Listed here are 18 point defects in crystals that contain aluminium with their maximum shift of a host atom and outward shift of the neighbours. The values were calculated with MEAM, using LAMMPS.

```
crystal	crystal structure	defect	max. shift of a host atom (Å)	mean outward shift of neighbours (Å)
Ti3AlN4	P-43m	Al vacancy, cell of 31 atoms	0.6	0.581
AlN	rock salt	Al vacancy, +0.8% biaxial strain in the (111) plane, cell of 31 atoms	0.1	0.136
AlCo	CsCl type	Co-on-Al antisite, cell of 32 atoms	0.1	0.120
Al5Ni2	P6_3/mmc	Al-on-Ni antisite (12-fold site), cell of 28 atoms	0.2	0.082
TiAl4Ni	Amm2	Al-on-Ni antisite, cell of 36 atoms	0.1	0.060
Al7Ni	C2/m	Al-on-Ni antisite, cell of 32 atoms	0.2	0.054
Al2Pt	antifluorite	Al-on-Pt antisite, cell of 48 atoms	0.0	0.039
AlFe	CsCl type	Al vacancy, cell of 31 atoms	0.1	-0.012
Al2Ni	I4/mmm	Ni vacancy, cell of 26 atoms	0.0	-0.014
AlPt	CsCl type	Al vacancy, cell of 31 atoms	0.0	-0.028
Al9Co7	Pm-3m	Co-on-Al antisite (next to 8 Al and 6 Co), cell of 32 atoms	0.1	-0.031
Al	fcc	Al vacancy, cell of 26 atoms	0.0	-0.032
Al3Co2Ni	P-3m1	Ni vacancy, cell of 35 atoms	0.0	-0.039
Al3Pt2	P-3m1	Al vacancy (11-fold site), −0.8% biaxial strain in the (0001) plane, cell of 29 atoms	0.2	-0.041
Al5Ni	P2/m	Ni-on-Al antisite (next to 10 Al and 2 Ni), cell of 36 atoms	0.1	-0.061
AlFe3	Fm-3m	Fe vacancy (next to 4 Al and 4 Fe), cell of 31 atoms	0.2	-0.105
Al3Fe5	Im-3m	Fe vacancy (next to 8 Fe), cell of 31 atoms	0.1	-0.114
Al3Ni	Cmmm	Al vacancy (next to 8 Al and 4 Ni), cell of 31 atoms	1.3	-0.153
```

The outward shift of the neighbours ranges from -0.153 Å for the Al vacancy in Al3Ni to 0.581 Å for the Al vacancy in Ti3AlN4. The maximum shift of a host atom and the outward shift of the neighbours show no clear relation in this table.